**Computed degree of spin polarisation near the Fermi level, net spin moment per atom and Fermi velocity for crystals that contain cobalt**

Using VASP 6.6.1 with SCAN, the degree of spin polarisation near the Fermi level, net spin moment per atom and Fermi velocity were computed for 11 crystals that contain cobalt. The table below summarises the results.

```
crystal  structure  degree of spin polarisation (%)  net moment per atom (μB)  mean Fermi velocity (×10⁵ m/s)
CoGe     CsCl type                               27                      0.47                             7.8
CdCo2Ge    Heusler                               36                      0.47                             4.8
CoNiCu        I4mm                               61                      0.81                             4.0
Co2AgSn      F-43m                               75                      0.89                             2.9
Co2AgRh       P3m1                               49                      1.05                             4.1
CoPt     CsCl type                               75                      1.21                             4.6
Co2Pd    CdI2 type                               65                      1.35                             3.9
Co3Pd        P-6m2                               62                      1.44                             3.9
Co3Rh        P-6m2                               58                      1.53                             3.8
MnCo     CsCl type                               74                      2.06                             3.5
FeCo          Cmmm                               44                      2.33                             5.7
```

The table showed a tendency for the Fermi velocity to be lower in crystals where the degree of spin polarisation near the Fermi level was higher. This tendency did not hold for CoPt and Co3Rh. Although CoPt had the higher degree of spin polarisation near the Fermi level (75 % against 58 %), its Fermi velocity of 4.6 ×10⁵ m/s was higher than the 3.8 ×10⁵ m/s of Co3Rh. The highest Fermi velocity in the table was that of CoGe (7.8 ×10⁵ m/s), and the lowest was that of Co2AgSn (2.9 ×10⁵ m/s).